This table lists the formation energy, maximum zone-centre phonon frequency without LO shift and Young's modulus of 19 crystals that contain titanium, which I calculated with PET-OMat-S in UPET 0.3.1.

```
crystal      structure  formation energy (eV/atom)  max. phonon at Γ, no LO shift (cm⁻¹)  Young's modulus (GPa)
TiAl2GaSb4       P-4m2                      -0.025                                   314                     42
TiAl3Ni3Mo         R3m                      -0.344                                   328                    131
TiGaSb            Fdd2                      -0.335                                   256                    140
TiMo2           I4/mmm                      -0.146                                   252                    162
TiCo2Mo           Cmmm                      -0.115                                   283                    163
TiTaCo2         P4/mmm                      -0.280                                   270                    166
Ti3W5              R32                       0.043                                   328                    176
TiNbAl6           Cmmm                      -0.406                                   373                    206
TiTaAlW           P4mm                      -0.229                                   296                    208
Ti2NiIrSi2      P2_1/m                      -0.903                                   412                    228
Ti3WSi4             Pm                      -0.585                                   452                    242
Ti2Al3NiRu4       P4mm                      -0.700                                   369                    250
Ti2Nb2VN5         I4mm                      -1.272                                   653                    263
TiTaAl2C4         C2/m                      -0.136                                   728                    284
HfTiNbWN4         P2/m                      -1.111                                   589                    300
TiTaNb2N4         P4mm                      -1.162                                   585                    310
HfTiNbVN4         P2/m                      -1.367                                   628                    343
TiNb3C2N2          R3m                      -0.918                                   664                    366
Hf2Ti2CN3          R3m                      -1.584                                   644                    388
```

Most crystals with a higher maximum zone-centre phonon frequency without LO shift also come out with a higher Young's modulus. TiAl3Ni3Mo has a higher maximum zone-centre phonon frequency without LO shift than TiTaCo2 (328 cm⁻¹ against 270 cm⁻¹), yet its Young's modulus is lower (131 GPa against 166 GPa). The tendency likewise fails for TiAl2GaSb4 against TiMo2. The maximum zone-centre phonon frequency without LO shift is higher for TiAl2GaSb4 (314 cm⁻¹) than for TiMo2 (252 cm⁻¹), while the Young's modulus is lower for TiAl2GaSb4 (42 GPa) than for TiMo2 (162 GPa). I split the table into the 6 crystals that contain nitrogen and the others. The mean Young's modulus is 328 GPa for the first group and 184 GPa for the second.